# Crystals that contain potassium and their computed volume per atom, refractive index, transverse speed of sound and shear modulus

For 8 crystals that contain potassium, we calculated volume per atom, refractive index, transverse speed of sound and shear modulus with LDA as implemented in VASP, and the results are collected below.

| crystal | volume per atom (Å³) | long-wavelength refractive index | transverse speed of sound (km/s) | shear modulus (GPa) |
|---|---|---|---|---|
| KNaTe (P4/nmm) | 32.201 | 2.115 | 1.8 | 10.9 |
| Cs5KCl6 (C2/m) | 30.427 | 1.762 | 1.8 | 14.2 |
| Cs3KCl4 (Im-3m) | 30.073 | 1.751 | 1.9 | 14.4 |
| K2SnBiAsS6 (P3) | 25.214 | 2.682 | 2.0 | 15.8 |
| K2SnBi2S6 (P-31m) | 26.344 | 2.740 | 2.0 | 18.2 |
| CsK2Cl3 (C2/m) | 27.088 | 1.714 | 2.1 | 14.0 |
| CsK3Cl4 (Im-3m) | 26.538 | 1.705 | 2.2 | 15.2 |
| KCl (CsCl type) | 24.122 | 1.682 | 2.5 | 16.0 |

The transverse speed of sound and the volume per atom tend to move in opposite directions: where the transverse speed of sound is higher, the volume per atom is mostly smaller. Look at CsK3Cl4 and K2SnBiAsS6 to see that the rule is not strict: CsK3Cl4 has a higher transverse speed of sound (2.2 km/s against 2.0 km/s), but a larger volume per atom (26.538 Å³ against 25.214 Å³).